What follows are 12 crystals that contain phosphorus with their density, mean nearest-neighbour distance and band gap. Every value comes from our own PBEsol calculations in VASP 6.6.1.

| crystal | density (g/cm³) | mean nearest-neighbour distance (Å) | band gap (eV) |
|---|---|---|---|
| LiZnPO4 (I-4) | 3.346 | 1.673 | 4.2 |
| TlPO3 (P-42_1c) | 5.916 | 1.774 | 3.3 |
| Al8As7P (Pmm2) | 3.542 | 2.437 | 1.3 |
| Li4CdP2 (R-3m) | 2.570 | 2.470 | 0.6 |
| AlB3P4 (P-4m2) | 2.818 | 2.030 | 0.3 |
| Ga3In2As3P2 (Imm2) | 5.083 | 2.449 | 0.3 |
| NiWP2 (P-3m1) | 9.578 | 2.318 | 0.0 |
| AlSbPN (R3m) | 4.904 | 2.093 | 0.0 |
| CuPd2AsP (Pmm2) | 7.427 | 2.364 | 0.0 |
| FeMoAsP (P3m1) | 7.825 | 2.319 | 0.0 |
| Zn3Cu3P4 (P-43m) | 5.241 | 2.342 | 0.0 |
| InBP2 (P-4m2) | 4.444 | 2.166 | 0.0 |

We see no clear connection between the band gap and the mean nearest-neighbour distance in these crystals. No crystal in the table has a mean nearest-neighbour distance above that of Li4CdP2 (2.470 Å) or below that of LiZnPO4 (1.673 Å).

A calculation like this cannot show whether each crystal can be made, and a few of them are known only on paper.